**Calculated minimum direct gaps of crystals of space group P-43m**

The table below lists the minimum direct gaps of 9 crystals of space group P-43m, calculated with HSE06 in VASP. For the relaxation of the structures, which was done first, r2SCAN was used. As a quantity determined by the formula, the mean atomic mass is not among the calculated results.

```json
[
  {"crystal": "Y4As2Te3", "mean atomic mass (u)": 98.70, "minimum direct gap (eV)": 0.62},
  {"crystal": "In4SbP3", "mean atomic mass (u)": 84.25, "minimum direct gap (eV)": 0.68},
  {"crystal": "In4AsP3", "mean atomic mass (u)": 78.39, "minimum direct gap (eV)": 1.15},
  {"crystal": "Sn3P4", "mean atomic mass (u)": 68.58, "minimum direct gap (eV)": 1.57},
  {"crystal": "AlB3Sb4", "mean atomic mass (u)": 68.31, "minimum direct gap (eV)": 0.50},
  {"crystal": "LuSc3N4", "mean atomic mass (u)": 45.73, "minimum direct gap (eV)": 3.50},
  {"crystal": "AlB3As4", "mean atomic mass (u)": 44.89, "minimum direct gap (eV)": 1.59},
  {"crystal": "AlB3P4", "mean atomic mass (u)": 22.91, "minimum direct gap (eV)": 1.75},
  {"crystal": "AlB3N4", "mean atomic mass (u)": 14.43, "minimum direct gap (eV)": 4.96}
]
```

Across the table, the mean atomic mass is usually lower where the minimum direct gap is larger. The tendency does not hold for In4SbP3 and AlB3Sb4: In4SbP3 has the larger minimum direct gap of the two, 0.68 eV against 0.50 eV, but its mean atomic mass, 84.25 u, is higher than that of AlB3Sb4, 68.31 u.